This exercise uses 8 crystals of space group P2_1/m. Their formation energy, lattice parameter b and volume per atom come from calculations with WC in SIESTA. Note the mean atomic mass column. It is taken from the formula, not from the calculations.

```
crystal  formation energy (eV/atom)  mean atomic mass (u)  b (Å)  volume per atom (Å³)
MgGe3O4                       -1.49                    38   4.04                  13.3
ZrHfSi2                       -0.96                    81   3.77                  17.1
ZrTiSi2                       -0.90                    49   3.70                  16.1
ZrTaSi2                       -0.73                    82   3.77                  16.2
TiNbSi4                       -0.56                    42   3.58                  14.5
TiPdSi2                       -0.54                    53   3.52                  14.8
NiPdSi2                       -0.53                    55   3.40                  13.4
TiTaSi4                       -0.50                    57   3.58                  14.4
```

As a rule, the formation energy is lower in the crystals whose lattice parameter b is larger. The rule is not strict. TiTaSi4 has a larger lattice parameter b than TiPdSi2 (3.58 Å against 3.52 Å). Yet its formation energy is higher: -0.50 eV/atom against -0.54 eV/atom. Split the table in two. The 4 crystals that contain titanium have a mean formation energy of -0.62 eV/atom. The rest have -0.93 eV/atom. TiTaSi4 has the highest formation energy in the table, -0.50 eV/atom. The lowest formation energy belongs to MgGe3O4, with -1.49 eV/atom.